Calculated transverse speed of sound, elastic constant C12 and minimum direct gap of crystals of three elements

Using VASP 6.6.1 at the rSCAN level, we calculated the transverse speed of sound, elastic constant C12 and minimum direct gap of 10 crystals of three elements. The results are tabulated below.

| crystal | transverse speed of sound (km/s) | C12 (GPa) | minimum direct gap (eV) |
|---|---|---|---|
| HfNF (half-Heusler) | 3.0 | 104.19 | 4.69 |
| MgBe2P2 (P-3m1) | 5.2 | 44.50 | 3.12 |
| HfPbO3 (cubic perovskite) | 3.1 | 98.13 | 2.93 |
| MgBe2As2 (P-3m1) | 3.6 | 41.19 | 2.86 |
| HfPtSi (half-Heusler) | 2.5 | 139.27 | 2.47 |
| TiPtGe (half-Heusler) | 2.7 | 143.45 | 1.94 |
| HfSiC2 (P3m1) | 3.1 | 100.60 | 1.65 |
| HfPtGe (half-Heusler) | 2.3 | 133.86 | 1.58 |
| Al4SbAs3 (P-43m) | 3.3 | 50.50 | 1.06 |
| YScN2 (P4/mmm) | 5.3 | 80.48 | 0.42 |

YScN2 tops the table for transverse speed of sound with 5.3 km/s, while HfPtGe comes last with 2.3 km/s. The transverse speed of sound and the elastic constant C12 broadly move in opposite directions: crystals with a higher transverse speed of sound mostly show a lower elastic constant C12. For TiPtGe and HfPtGe the pattern is reversed: TiPtGe has the higher transverse speed of sound (2.7 km/s vs 2.3 km/s) but the higher elastic constant C12 (143.45 GPa vs 133.86 GPa). A second departure from the trend is found for YScN2 and MgBe2As2. Although the transverse speed of sound of YScN2 is higher (5.3 km/s compared with 3.6 km/s), its elastic constant C12 is higher, at 80.48 GPa against 41.19 GPa for MgBe2As2. For the 3 entries that contain platinum, the mean transverse speed of sound comes to 2.5 km/s. For all other entries it is 3.8 km/s.